### Density, formation energy, lattice parameter a and maximum zone-centre phonon frequency without LO shift of crystals of space group P4/nmm that contain lead

The table below lists the density, formation energy, lattice parameter a and maximum zone-centre phonon frequency without LO shift of 9 crystals of space group P4/nmm that contain lead, calculated with PET-MAD-S 1.6 in UPET 0.3.1.

| crystal | density (g/cm³) | formation energy (eV/atom) | a (Å) | max. phonon at Γ, no LO shift (cm⁻¹) |
|---|---|---|---|---|
| LiBe2GePb | 6.028 | 0.18 | 3.92 | 541.0 |
| Be2Ge2Pb | 7.352 | 0.31 | 4.05 | 486.1 |
| LiZrPb2 | 9.393 | -0.24 | 4.31 | 380.5 |
| YPt2PbP | 11.639 | -0.67 | 4.55 | 287.8 |
| ThCu2Pb2 | 11.506 | -0.08 | 4.55 | 212.3 |
| Pd2PbAs2 | 9.503 | -0.23 | 4.37 | 196.0 |
| ZrCuPb2 | 10.861 | -0.10 | 4.34 | 158.9 |
| ZrPdPb2 | 11.275 | -0.33 | 4.45 | 146.5 |
| ZrAuPb2 | 12.324 | -0.19 | 4.51 | 135.2 |

Crystals with a larger lattice parameter a tend to have a higher density as well. An exception is ThCu2Pb2: its lattice parameter a (4.55 Å) is larger than that of ZrAuPb2 (4.51 Å), yet its density (11.506 g/cm³) is lower than that of ZrAuPb2 (12.324 g/cm³).